# Calculated effective electron mass and band gap for crystals that contain magnesium

Below are effective electron mass and band gap for 19 crystals that contain magnesium. Every value is a calculated result. The calculations used PBE and were run in GPAW. The calculations start from structures that had already been relaxed with PBEsol.

| crystal | structure | electron mass (mₑ) | band gap (eV) |
|---|---|---|---|
| MgZnAl3GaO8 | R3m | 0.335 | 3.991 |
| Mg4H7F | Amm2 | 0.437 | 3.917 |
| Mg2ZrTiO6 | P4mm | 0.498 | 2.958 |
| MgSc2Al2CdO8 | Pm | 0.462 | 2.957 |
| MgTiO3 | R32 | 2.157 | 2.725 |
| Mg4HfSi2SnN8 | P1 | 0.339 | 2.672 |
| MgZnSi2S6 | P1 | 0.668 | 2.667 |
| Mg3TeSeS | Imm2 | 0.224 | 1.992 |
| MgCdH3F | Amm2 | 0.414 | 1.956 |
| MgSc2In2CdO8 | Pm | 0.351 | 1.699 |
| Mg5HgSe5S | Cm | 0.176 | 1.687 |
| MgZnH3F | Amm2 | 0.412 | 1.677 |
| Mg5HgTe3Se2S | Cm | 0.165 | 1.437 |
| MgZn2CdSe4 | Pm | 0.113 | 1.320 |
| MgCd3Se2S2 | Cmm2 | 0.134 | 1.292 |
| MgZn4CdO6 | P3 | 0.170 | 0.926 |
| Mg3HgO4 | Cm | 0.292 | 0.699 |
| BaSr3Mg2P3Cl3 | Cm | 0.316 | 0.565 |
| MgZn2Cd3O6 | Cm | 0.121 | 0.532 |

In this table, a larger band gap tends to go with a larger effective electron mass. The tendency has exceptions. Compare MgZnAl3GaO8 with MgZnSi2S6. The band gap is 3.991 eV for MgZnAl3GaO8 and 2.667 eV for MgZnSi2S6, so it is larger for MgZnAl3GaO8. The effective electron mass is 0.335 mₑ for MgZnAl3GaO8 and 0.668 mₑ for MgZnSi2S6, which is smaller for MgZnAl3GaO8. The comparison of Mg5HgTe3Se2S with BaSr3Mg2P3Cl3 gives another exception. Mg5HgTe3Se2S reaches the larger band gap of the two, with 1.437 eV for Mg5HgTe3Se2S and 0.565 eV for BaSr3Mg2P3Cl3. For effective electron mass, the value of Mg5HgTe3Se2S is smaller, with 0.165 mₑ for Mg5HgTe3Se2S and 0.316 mₑ for BaSr3Mg2P3Cl3. The effective electron mass ranges from 0.113 mₑ for MgZn2CdSe4 to 2.157 mₑ for MgTiO3. For MgTiO3 the band gap is 2.725 eV, and for Mg4HfSi2SnN8 it is 2.672 eV. These are close. The effective electron mass is 2.157 mₑ and 0.339 mₑ, which is a clear difference.